Results for crystals of space group I4/mmm that contain cobalt: density of states near the Fermi level and lattice parameter a

We calculate density of states near the Fermi level and lattice parameter a for 8 crystals of space group I4/mmm that contain cobalt with r2SCAN, running GPAW, and list the results below. Mean atomic mass needs no calculation. The formula fixes it.

```
crystal   DOS within 0.2 eV of the Fermi level (states/eV per atom)  a (Å)  mean atomic mass (u)
BaCo2As2                                                       0.55  3.993                  81.0
SrCo2As2                                                       0.52  3.995                  71.1
Al2Co                                                          0.47  3.016                  37.6
CsCo2As2                                                       0.43  3.784                  80.1
ZrCo2Si2                                                       0.43  3.727                  53.1
HfCo2Si2                                                       0.42  3.709                  70.5
RbCo2As2                                                       0.42  3.760                  70.6
KCo2As2                                                        0.41  3.745                  61.4
```

The lattice parameter a and the mean atomic mass tend to rise together here: a larger lattice parameter a usually comes with a higher mean atomic mass. Not every pair follows the pattern. For SrCo2As2 and BaCo2As2, the lattice parameters a are 3.995 Å and 3.993 Å, so SrCo2As2 has the larger lattice parameter a, yet the mean atomic masses are 71.1 u and 81.0 u, and the mean atomic mass of SrCo2As2 is the lower one. We split the table: 5 crystals contain arsenic and average 3.855 Å for the lattice parameter a, the remaining ones 3.484 Å. Replacing one element by the next heavier member of its group raises the lattice parameter a each time: KCo2As2 3.745 Å, RbCo2As2 3.760 Å, CsCo2As2 3.784 Å.